Results: mean nearest-neighbour distance, maximum zone-centre phonon frequency without LO shift and minimum optical phonon frequency for crystals that contain nitrogen

I ran rev-vdW-DF2 calculations in VASP for 8 crystals that contain nitrogen and collected their mean nearest-neighbour distance, maximum zone-centre phonon frequency without LO shift and minimum optical phonon frequency in the table below.

| crystal | mean nearest-neighbour distance (Å) | max. phonon at Γ, no LO shift (cm⁻¹) | min. optical phonon at Γ (cm⁻¹) |
|---|---|---|---|
| ScInN2 (R-3m) | 2.276 | 574.5 | 132 |
| Ge2IN (Pmn2_1) | 2.209 | 606.7 | -38 |
| B2SbN3 (P6_3/mcm) | 1.573 | 1150.5 | -140 |
| ScB2N3 (R-3c) | 1.557 | 1174.4 | -205 |
| B2AsN (P-6m2) | 1.764 | 1187.1 | -274 |
| AlB2N3 (P6_3/mcm) | 1.520 | 1187.6 | -29 |
| AlB3PN3 (Imm2) | 1.551 | 1240.1 | -147 |
| B6PN5 (P-6m2) | 1.535 | 1769.0 | -580 |

Of all entries, ScInN2 comes out with the largest mean nearest-neighbour distance (2.276 Å). The smallest mean nearest-neighbour distance is that of AlB2N3, at 1.520 Å. As a rule in this table, a larger mean nearest-neighbour distance goes together with a lower maximum zone-centre phonon frequency without LO shift. An exception is B2AsN: its mean nearest-neighbour distance is larger than that of B2SbN3 (1.764 Å against 1.573 Å), yet its maximum zone-centre phonon frequency without LO shift is higher (1187.1 cm⁻¹ against 1150.5 cm⁻¹).

Reading the phonon table: any frequency given with a minus sign is really an imaginary one. A structure with such a mode is not stable in this form.